**Calculated maximum gap near the Fermi level and maximum shift of a host atom for nitrogen vacancies in crystals that contain nitrogen**

Each row gives one of 9 nitrogen vacancies in crystals that contain nitrogen, with the maximum gap near the Fermi level and maximum shift of a host atom calculated with PBEsol in Quantum ESPRESSO.

| crystal | crystal structure | defect | max. gap near the Fermi level (eV) | max. shift of a host atom (Å) |
|---|---|---|---|---|
| Si3N4 | P6_3/m | N vacancy (site 1 of 2), cell of 41 atoms | 2.38 | 0.093 |
| GaN | wurtzite | N vacancy, cell of 35 atoms | 2.17 | 0.060 |
| ScAl2N3 | Cm | N vacancy (site 1 of 6), cell of 35 atoms | 1.25 | 0.092 |
| SiGe5N8 | R-3m | N vacancy (next to 3 Ge and 1 Si), cell of 27 atoms | 1.01 | 0.160 |
| Ca2BrN | R-3m | N vacancy, +2.25% biaxial strain in the (0001) plane, cell of 27 atoms | 0.93 | 0.178 |
| Ge3N4 | Fd-3m | N vacancy, cell of 27 atoms | 0.79 | 0.144 |
| Si2GeSn3N8 | Pm | N vacancy (site 2 of 8), cell of 27 atoms | 0.74 | 0.552 |
| Sc5AlN6 | P2/m | N vacancy (site 3 of 4), cell of 23 atoms | 0.41 | 0.113 |
| Sc4InN5 | C2/m | N vacancy (next to 1 In and 5 Sc), cell of 29 atoms | 0.39 | 0.188 |

Crystals with a larger maximum shift of a host atom tend to have a smaller maximum gap near the Fermi level, though not in every case. The N vacancy in Ca2BrN has a larger maximum shift of a host atom than the N vacancy in Sc5AlN6 (0.178 Å against 0.113 Å). Its maximum gap near the Fermi level, at 0.93 eV, is nevertheless larger than the 0.41 eV of the N vacancy in Sc5AlN6. At 0.552 Å, the maximum shift of a host atom of the N vacancy in Si2GeSn3N8 is the largest in the table. That of the N vacancy in GaN, at 0.060 Å, is the smallest.